# Results for change in volume per atom, density of states near the Fermi level and maximum atomic spin moment of point defects in crystals that contain cobalt

For 11 point defects in crystals that contain cobalt, the change in volume per atom, density of states near the Fermi level and maximum atomic spin moment were calculated with PBE using VASP 6.6.1, and the values are given below.

```
crystal	crystal structure	defect	change in volume (%)	DOS within 0.4 eV of the Fermi level (states/eV per atom)	max. spin moment of an atom (μB)
CoNiSi2	Pmm2	12.5% Zn	1.4	0.37	0.14
CoPtO2	R-3m	25% Cu	1.9	0.45	0.65
AlFeCo2	P4/mmm	25% Ge	0.3	0.49	2.85
Fe3Co5	Pmm2	16.7% Ru	1.9	1.02	2.74
Co2Si	Pnma	In-doped, cell of 24 atoms	4.0	1.04	0.71
Co	hcp	4.17% Fe, −3% biaxial strain in the (0001) plane	0.3	1.04	2.48
FeCo2Ni	Cmmm	25% Al	1.1	1.14	2.56
Co2Pd	CdI2 type	12.5% Zn	1.9	1.16	1.78
CoRh	WC type	8.33% Pd	1.3	1.22	1.96
ScCo2	cubic Laves	25% Zr	0.1	1.22	0.99
TiNbCo4	F-43m	V-doped, cell of 24 atoms	-1.2	1.55	0.83
```

Of all entries, AlFeCo2 with 25% Ge has the largest maximum atomic spin moment, at 2.85 μB, while CoNiSi2 with 12.5% Zn has the smallest, at 0.14 μB. In this set, the change in volume per atom and the maximum atomic spin moment appear to be unrelated. For the 3 entries that contain iron, the mean maximum atomic spin moment comes to 2.72 μB. The other entries give a mean of 1.19 μB.